# Calculated elastic constant C12, elastic constant C11 and transverse speed of sound of crystals that contain phosphorus

The following table covers 8 crystals that contain phosphorus. Their elastic constant C12, elastic constant C11 and transverse speed of sound are not measured values but results of PET-OMat-S calculations that I carried out with UPET. Unlike the other columns, the mean atomic mass was not calculated but derived from the formula of each crystal.

| crystal | C12 (GPa) | mean atomic mass (u) | C11 (GPa) | transverse speed of sound (km/s) |
|---|---|---|---|---|
| MoP (I4_1md) | 158 | 63 | 369.89 | 3.942 |
| GaB2PN2 (P3m1) | 168 | 25 | 256.90 | 3.559 |
| MgVP2 (P6_3/mmc) | 67 | 34 | 134.22 | 3.405 |
| InBP2 (P-4m2) | 49 | 47 | 152.81 | 3.312 |
| Al4As2PN (R3m) | 71 | 38 | 113.38 | 3.126 |
| TaNbP2 (P4/mmm) | 185 | 84 | 268.94 | 2.926 |
| Al5Sb4P (R3m) | 34 | 65 | 95.62 | 2.765 |
| CaP2C (R-3m) | 19 | 29 | 36.56 | 1.870 |

MoP has the highest transverse speed of sound in the table, at 3.942 km/s, while CaP2C has the lowest, at 1.870 km/s. As a tendency, the transverse speed of sound and the elastic constant C11 rise together: the crystals whose transverse speed of sound is higher are mostly those whose elastic constant C11 is higher. Compared with TaNbP2, MgVP2 has a higher transverse speed of sound, 3.405 km/s against 2.926 km/s. Its elastic constant C11, however, is lower: 134.22 GPa for MgVP2 and 268.94 GPa for TaNbP2.